The table gives the density of states near the Fermi level and mean nearest-neighbour distance of 13 films with (10-10) faces, all of which I computed at the r2SCAN level using VASP 6.6.1.

```
crystal          crystal structure    film  DOS within 0.2 eV of the Fermi level (states/eV per atom)  mean nearest-neighbour distance (Å)
VMoN2(10-10)                 P-3m1   9.6 Å                                                        0.5                                 2.03
TiMoN2(10-10)                P-3m1   9.8 Å                                                        0.4                                 2.08
Ta2C(10-10)              CdI2 type   5.4 Å                                                        0.9                                 2.12
NiRuSi(10-10)                P-62m   5.8 Å                                                        1.0                                 2.38
Pd6Si2Ge(10-10)              P-62m  22.7 Å                                                        0.2                                 2.43
TiPdGe(10-10)                P-62m   7.6 Å                                                        0.6                                 2.55
ZrOs2(10-10)              P6_3/mmc  13.4 Å                                                        1.1                                 2.65
PtSn(10-10)              NiAs type  14.3 Å                                                        0.4                                 2.71
HfAl2(10-10)              P6_3/mmc  13.5 Å                                                        0.4                                 2.72
AgPtBi2(10-10)               P-3m1   7.7 Å                                                        0.4                                 2.79
CaCdPb(10-10)                P-62m  20.0 Å                                                        0.2                                 3.09
Hf(10-10)                      hcp  10.9 Å                                                        1.3                                 3.10
Sr(10-10)                      hcp  14.5 Å                                                        1.4                                 4.22
```

The mean nearest-neighbour distance does not follow the density of states near the Fermi level in any clear way here.